**Computed defect formation energy, maximum shift of a host atom and outward shift of the neighbours for tungsten vacancies**

I calculated the defect formation energy, maximum shift of a host atom and outward shift of the neighbours of 9 tungsten vacancies with r2SCAN+rVV10, running the unnamed code, and set out the values in the table below.

| crystal | crystal structure | defect | defect formation energy (eV) | max. shift of a host atom (Å) | mean outward shift of neighbours (Å) |
|---|---|---|---|---|---|
| WO3 | P6/mmm | W vacancy, cell of 23 atoms | 17.25 | 0.669 | -0.21 |
| WMoSe2S2 | P3m1 | W vacancy (next to 6 S), cell of 35 atoms | 5.73 | 0.327 | 0.04 |
| NbW3Se8 | P-6m2 | W vacancy (site 2 of 2), cell of 35 atoms | 5.13 | 0.058 | 0.03 |
| W4Se7S | Pm | W vacancy (site 2 of 4), cell of 23 atoms | 4.98 | 0.450 | 0.01 |
| W4Te7Se | Cm | W vacancy (site 2 of 4), cell of 23 atoms | 2.56 | 0.381 | -0.05 |
| WTeS | P-6m2 | W vacancy (next to 6 Te), cell of 35 atoms | 2.44 | 0.116 | -0.09 |
| WMoC | P2_12_12 | W vacancy, cell of 23 atoms | 2.29 | 0.131 | -0.06 |
| WMoTe2S2 | P-6m2 | W vacancy, −1.6% biaxial strain in the (0001) plane, cell of 23 atoms | 2.22 | 0.296 | -0.10 |
| W2Mo2Te7Se | Pm | W vacancy (next to 1 Se, 5 Te and 2 W), cell of 23 atoms | 1.61 | 0.485 | 0.04 |

For these crystals, defect formation energy and maximum shift of a host atom seem to vary independently of one another. The defect formation energy ranges from 1.61 eV for the W vacancy in W2Mo2Te7Se to 17.25 eV for the W vacancy in WO3.

Each defect is taken as neutral, and atoms are exchanged with the pure elements when computing its energy.